The following table gives calculated values of the ionisation energy, band gap and electron affinity for 6 films that contain zinc. All calculations were carried out with sX-LDA in VASP. All structures used here had first been relaxed with PBEsol.

```
crystal                crystal structure                     film  ionisation energy (eV)  band gap (eV)  electron affinity (eV)
Zn7Al7As2P5S7(11-20)                   –  13 Å, As at the surface                     6.3           2.15                   4.177
ZnBe3Cd2Te3Se3(10-10)               P31m                    6.1 Å                     6.2           2.64                   3.581
Zn7Al7Sb2P5S7(11-20)                   –  13 Å, Sb at the surface                     6.0           1.88                   4.134
ZnAlPS(11-20)                          –   13 Å, P at the surface                     6.3           2.17                   4.174
Zn7Al7P5S7N2(11-20)                    –   13 Å, N at the surface                     5.9           2.31                   3.596
ZnSnF6(10-10)                        R-3                    7.6 Å                    10.8           4.33                   6.433
```

The largest electron affinity in the table was that of ZnSnF6(10-10), 6.433 eV, and the smallest was that of ZnBe3Cd2Te3Se3(10-10), 3.581 eV. Where the electron affinity was larger, the ionisation energy was mostly higher too. One exception was Zn7Al7Sb2P5S7(11-20): its electron affinity was larger than that of ZnBe3Cd2Te3Se3(10-10) (4.134 eV against 3.581 eV), yet its ionisation energy, 6.0 eV, was lower than the 6.2 eV of ZnBe3Cd2Te3Se3(10-10).